**Calculated lattice parameter a and density of states near the Fermi level of crystals of space group Pmm2 that contain nitrogen**

Calculations with PBEsol in SIESTA gave lattice parameter a and density of states near the Fermi level for 9 crystals of space group Pmm2 that contain nitrogen. The results are listed below.

```
crystal    a (Å)  DOS within 0.2 eV of the Fermi level (states/eV per atom)
HfTi2NbN4  3.056                                                      0.382
AlGaSbN    3.235                                                      0.302
TaNbN2     2.866                                                      0.066
TaWN2      2.866                                                      0.385
TaNbCN     3.128                                                      0.376
AlGa3As3N  3.802                                                      0.036
AlGa3Sb3N  3.929                                                      0.139
TiVN2      2.655                                                      0.780
WMoN2      2.847                                                      0.512
```

AlGa3Sb3N has the largest lattice parameter a in the table, 3.929 Å. The smallest lattice parameter a belongs to TiVN2, with 2.655 Å. A higher density of states near the Fermi level mostly goes with a smaller lattice parameter a.

TaNbCN does not follow this. Its density of states near the Fermi level is higher than that of TaNbN2, 0.376 states/eV per atom against 0.066 states/eV per atom. Yet its lattice parameter a is larger: 3.128 Å against 2.866 Å. The mean lattice parameter a is 3.655 Å for the 3 crystals that contain gallium. It is 2.903 Å for the rest.